Calculated density and lattice parameter a for a set of crystals of space group Pa-3 that contain sulfur

Listed below are 8 crystals of space group Pa-3 that contain sulfur together with their density and lattice parameter a. These quantities were computed with MACE-MPA-0, and the calculations were run in MACE. The column for mean atomic mass is derived from the composition of each crystal rather than from the calculations.

```
crystal	mean atomic mass (u)	density (g/cm³)	a (Å)
ZrS2O6	27.9	2.7	8.5404
SnS2O6	31.0	3.3	8.2412
FeS2	40.0	5.0	5.4179
ZnS2	43.2	3.9	6.0357
PdS2	56.8	5.4	5.9280
OsS2	84.8	9.3	5.6580
PtS2	86.4	8.4	5.9066
HgS2	88.2	6.4	6.5049
```

As a rule, though with some deviations, the crystals whose lattice parameter a is larger are those whose density is lower. A counterexample is provided by PtS2 and FeS2. With a lattice parameter a of 5.9066 Å, PtS2 exceeds the 5.4179 Å of FeS2 in this respect, yet its density is higher: 8.4 g/cm³, as opposed to 5.0 g/cm³ for FeS2. Of all the entries, ZrS2O6 shows the largest lattice parameter a (8.5404 Å), while FeS2 shows the smallest lattice parameter a (5.4179 Å). For PdS2 the lattice parameter a is 5.9280 Å and for PtS2 it is 5.9066 Å, almost the same value, while the density amounts to 5.4 g/cm³ for the former and 8.4 g/cm³ for the latter.